**A table of maximum gap near the Fermi level, distance to the site's neighbours and change in volume per atom for point defects in crystals that contain oxygen**

We report the maximum gap near the Fermi level, distance to the site's neighbours and change in volume per atom of 12 point defects in crystals that contain oxygen, calculated at the PBE level with Quantum ESPRESSO 7.5.

\begin{tabular}{lrrrrr}
\hline
crystal & crystal structure & defect & max. gap near the Fermi level (eV) & mean distance to neighbours (Å) & change in volume (\%) \\
\hline
ZrTiPb2O6 & P4mm & 16.7\% P & 0.8 & 2.58 & 19.127 \\
Ba2PbO4 & I4/mmm & 12.5\% F & 0.6 & 2.54 & 3.855 \\
TaInSi2O8 & I-4m2 & Pb-doped, cell of 48 atoms & 1.7 & 2.35 & 1.728 \\
MgZnO2 & P3m1 & 16.7\% F & 1.6 & 2.21 & 5.845 \\
MgZn3O4 & Pm-3m & In-doped, cell of 32 atoms & 0.7 & 2.20 & 3.689 \\
Zn2CdO3 & P3m1 & Sn-doped, cell of 24 atoms & 0.4 & 2.16 & 0.435 \\
Zr3HfO8 & Amm2 & 6.25\% N & 2.8 & 2.09 & 0.716 \\
SiSn3O8 & R-3 & N-doped, cell of 24 atoms & 1.0 & 2.05 & 0.653 \\
NbBiO4 & P2/c & Ta-doped, cell of 24 atoms & 2.3 & 2.02 & 0.375 \\
TiO2 & I4\_1/amd & 5\% N, +2.4\% biaxial strain in the (001) plane & 0.9 & 2.02 & 0.252 \\
HfTi3O8 & Cm & 16.7\% Nb & 2.5 & 2.00 & 1.744 \\
SiO2 & P4\_12\_12 & Ge-doped, cell of 24 atoms & 5.0 & 1.75 & -0.021 \\
\hline
\end{tabular}

With 2.58 Å, the distance to the site's neighbours of ZrTiPb2O6 with 16.7% P is the largest in the set. At the other end, Ge-doped SiO2 has 1.75 Å. Where the distance to the site's neighbours is larger, the change in volume per atom is usually larger too. An exception is Sn-doped Zn2CdO3, whose distance to the site's neighbours of 2.16 Å exceeds that of HfTi3O8 with 16.7% Nb (2.00 Å), yet whose change in volume per atom (0.435 %) is smaller than that of HfTi3O8 with 16.7% Nb (1.744 %). Likewise, Pb-doped TaInSi2O8 shows a larger distance to the site's neighbours than In-doped MgZn3O4 (2.35 Å versus 2.20 Å), while its change in volume per atom (1.728 %) is smaller than that of In-doped MgZn3O4 (3.689 %).